## A survey of formation energy, effective hole mass and minimum direct gap in crystals that contain phosphorus

Using Quantum ESPRESSO 7.5 with PBE, the formation energy, effective hole mass and minimum direct gap were calculated for 8 crystals that contain phosphorus, and the results are gathered in the table.

| crystal | structure | formation energy (eV/atom) | hole mass (mₑ) | minimum direct gap (eV) |
|---|---|---|---|---|
| AlPO4 | I-4 | −2.6342 | 3.936 | 5.710 |
| Zr4Co4Sb3P | P-43m | −0.7534 | 1.665 | 1.271 |
| Si2P2O | Cmc2_1 | −0.7954 | 0.846 | 1.723 |
| GaBP2 | P3m1 | −0.1413 | 0.321 | 0.966 |
| Al4As3P | P-43m | −0.5200 | 0.254 | 1.387 |
| AlGa6P7 | R3m | −0.4582 | 0.222 | 1.611 |
| AlGa2In3P6 | P31m | −0.3288 | 0.221 | 0.849 |
| AlGa2AsP2 | Imm2 | −0.4533 | 0.209 | 1.490 |

The formation energy spans from −2.6342 eV/atom for AlPO4 up to −0.1413 eV/atom for GaBP2. There is a general trend for the formation energy to be lower where the minimum direct gap is larger.

AlGa6P7 does not fit this tendency: its minimum direct gap is larger than that of Zr4Co4Sb3P (1.611 eV against 1.271 eV), yet its formation energy is higher (−0.4582 eV/atom against −0.7534 eV/atom). The mean formation energy is −0.3454 eV/atom among the 4 crystals that contain gallium and −1.1757 eV/atom among the rest.